Calculations with PBEsol in GPAW provided the elastic constants C33 of 12 crystals of two elements, which are summarized in the table below. The mean atomic mass listed in the table is not a calculated result. It follows directly from the chemical formula.

```
crystal         C33 (GPa)  mean atomic mass (u)
V3Mo (P4/mmm)      318.84                    62
NbSi2 (P6_222)     470.08                    50
TiCu (P4/mmm)      207.08                    56
SiO2 (P3_221)       95.56                    20
TaB2 (P6/mmm)      483.47                    68
HgTe (P3_221)       57.66                   164
Mg3P2 (P-3m1)      103.69                    27
Al2Pt (P4/mmm)     171.42                    83
FeCu (P4/mmm)      249.04                    60
WPb2 (P6_222)      213.58                   199
AgO (P4_2/mmc)     223.98                    62
Li5Al4 (P-3m1)     105.95                    16
```

At the upper end of the elastic constant C33 column stands TaB2 with 483.47 GPa. At the lower end stands HgTe with 57.66 GPa. In this table, the elastic constant C33 and the mean atomic mass show no clear relation to each other.